For 9 crystals of four elements, the refractive index, volume per atom and band gap were calculated with PBEsol using the unnamed plane-wave code and are given below. No calculation is involved in the mean atomic mass, which is given by the formula of each crystal. Measured band gaps are usually larger than those calculated with PBEsol.

| crystal | structure | mean atomic mass (u) | long-wavelength refractive index | volume per atom (Å³) | band gap (eV) |
|---|---|---|---|---|---|
| Li2TaNbO6 | R-3 | 38.4 | 2.4 | 10.56 | 2.85 |
| Ca2ZnWO6 | I4/m | 42.5 | 2.2 | 11.62 | 2.99 |
| Li6BrClO2 | P4/mmm | 18.9 | 1.9 | 11.76 | 4.52 |
| Al3GaIn2N6 | P1 | 38.7 | 2.4 | 12.05 | 1.96 |
| BaZr2PbO6 | I-42m | 62.3 | 2.4 | 14.25 | 3.29 |
| BaAlGaO4 | P6_3 | 42.6 | 1.8 | 15.23 | 3.56 |
| YAuSO | R3m | 83.5 | 2.5 | 20.03 | 1.38 |
| ZnAlPSe | R3m | 50.6 | 2.8 | 21.27 | 1.98 |
| GaInTeS2 | Cc | 75.3 | 2.6 | 28.13 | 1.60 |

The largest band gap in the table is found for Li6BrClO2 (4.52 eV), the smallest for YAuSO (1.38 eV). A higher refractive index is in general accompanied by a smaller band gap. The tendency is not followed by ZnAlPSe and YAuSO. Although the refractive index of ZnAlPSe is higher (2.8 against 2.5), its band gap is larger than that of YAuSO (1.98 eV against 1.38 eV). The mean band gap is 3.10 eV among the 6 crystals that contain oxygen and 1.85 eV among the others.